Using MACE with MACE-MPA-0, we calculated the elastic constant C44 and density of 6 crystals that contain gold. The results are tabulated here.

```json
[
  {"crystal": "NaAuBrCl (R3m)", "C44 (GPa)": 1.41, "density (g/cm³)": 4.546},
  {"crystal": "NdAuIrSi3 (P-6m2)", "C44 (GPa)": 7.02, "density (g/cm³)": 9.676},
  {"crystal": "Zn3Au (P-6m2)", "C44 (GPa)": 30.11, "density (g/cm³)": 10.291},
  {"crystal": "Zn8Ag3Au5 (Pm-3m)", "C44 (GPa)": 44.26, "density (g/cm³)": 11.809},
  {"crystal": "AgAu2Sn (F-43m)", "C44 (GPa)": 20.63, "density (g/cm³)": 13.107},
  {"crystal": "ZnAu (CsCl type)", "C44 (GPa)": 41.15, "density (g/cm³)": 13.482}
]
```

Where the density is higher, the elastic constant C44 is usually higher too. An exception is AgAu2Sn, whose density of 13.107 g/cm³ exceeds that of Zn3Au (10.291 g/cm³), yet whose elastic constant C44 (20.63 GPa) is lower than that of Zn3Au (30.11 GPa). The 3 crystals that contain zinc have a mean elastic constant C44 of 38.51 GPa, the others 9.69 GPa.